Computed mean nearest-neighbour distance and surface energy of selected films that contain zinc

The mean nearest-neighbour distance and surface energy of 19 films that contain zinc were obtained from MACE-MPA-0 calculations performed with MACE 0.3.16 and are collected in the table.

| crystal | crystal structure | film | mean nearest-neighbour distance (Å) | surface energy (J/m²) |
|---|---|---|---|---|
| ZnCuPt2(110) | Heusler | 6.4 Å | 2.6058 | 1.333 |
| Ti2Zn(110) | I4/mmm | 4.3 Å | 2.6904 | 1.516 |
| ZnSiO3(100) | C2/m | 5.9 Å | 1.7316 | -0.438 |
| ZnHg2Te3(010) | Imm2 | 13.7 Å | 2.7398 | 0.093 |
| ZnS(110) | zinc blende | 9.5 Å | 2.3161 | 0.447 |
| MgZnSeS(11-20) | P3m1 | 16.1 Å | 2.4154 | 0.294 |
| K4ZnP2(11-20) | R-3m | 14.1 Å | 2.7820 | 0.300 |
| ZnSnN2(11-20) | P-6m2 | 7.3 Å | 2.0896 | 1.015 |
| MgZn2O3(001) | Immm | 13.5 Å | 2.1087 | 1.396 |
| Mn3Zn2Al(110) | P4/mmm | 5.8 Å | 2.5839 | 1.590 |
| MgZnSe2(11-20) | P3m1 | 4.1 Å | 2.4372 | 0.294 |
| ZnSnP2(110) | I-42d | 7.9 Å | 2.4190 | 0.668 |
| ZnAs(010) | Pbca | 7.3 Å | 2.4655 | 0.526 |
| MgZnCd2O4(11-20) | P3m1 | 5.1 Å | 2.0223 | 0.798 |
| ZrHfZn(110) | I4mm | 11.4 Å | 2.8778 | 1.628 |
| ScZnInO4(11-20) | R3m | 6.8 Å | 2.0086 | 0.979 |
| EuZn2P2(11-20) | P-3m1 | 4.0 Å | 2.5191 | 0.761 |
| Zn2NiCu(110) | P4/mmm | 7.7 Å | 2.4975 | 1.289 |
| ZnTe(110) | zinc blende | 13.1 Å | 2.6481 | 0.197 |

For the crystals listed, the surface energy does not follow the mean nearest-neighbour distance in any evident way.